The density and volume per atom listed here for 8 elemental crystals are calculated values (BLYP+D3, VASP).

```
crystal,density (g/cm³),volume per atom (Å³)
C (P6_3/mmc),3.46,5.8
Si (diamond),2.22,21.0
Si (P6/mmm),2.97,15.7
Os (hcp),21.98,14.4
Mg (hcp),1.85,21.8
Au (fcc),18.03,18.1
Pt (fcc),21.02,15.4
Ca (bcc),1.59,41.9
```

On the whole, the volume per atom is smaller for crystals whose density is higher. Not every pair fits. Although the density of Pt is higher than that of C (21.02 g/cm³, 3.46 g/cm³), its volume per atom, 15.4 Å³, is larger than the 5.8 Å³ of C. Pt has the larger volume per atom but is still the denser of the two, because its mean atomic mass is higher: 195.08 u against 12.01 u for C. No crystal in the table exceeds Os in density (21.98 g/cm³), and none falls below Ca (1.59 g/cm³).